### Computed bulk modulus and elastic constant C44 of crystals that contain aluminium

The table lists 9 crystals that contain aluminium with their bulk modulus and elastic constant C44, calculated with PBEsol in SIESTA. The mean atomic mass was obtained from the chemical formula rather than from the calculations.

| crystal | structure | bulk modulus (GPa) | mean atomic mass (u) | C44 (GPa) |
|---|---|---|---|---|
| AlGaAg2Te4 | I-4 | 52.1 | 103 | 21 |
| Al3SbAs2 | P3m1 | 63.6 | 59 | 31 |
| AlIn2Sb3 | P-3m1 | 59.6 | 104 | 34 |
| Al2GaP3 | I-4m2 | 83.4 | 36 | 60 |
| Lu2MgAl | Heusler | 61.4 | 100 | 70 |
| Al4Ni3Pt | R3 | 175.7 | 60 | 97 |
| Ba2TaAlO6 | P4/mmm | 171.2 | 58 | 129 |
| Ba2TaAlO6 | Fm-3m | 176.8 | 58 | 138 |
| ScAlN2 | R-3m | 232.3 | 25 | 151 |

Among these crystals, AlGaAg2Te4 has the lowest elastic constant C44, 21 GPa, while that of ScAlN2 is highest, 151 GPa. Crystals with a higher elastic constant C44 mostly have a higher bulk modulus as well. The tendency does not hold for AlIn2Sb3 and Al3SbAs2. Although AlIn2Sb3 has the higher elastic constant C44, 34 GPa compared with 31 GPa, its bulk modulus of 59.6 GPa is lower than the 63.6 GPa of Al3SbAs2.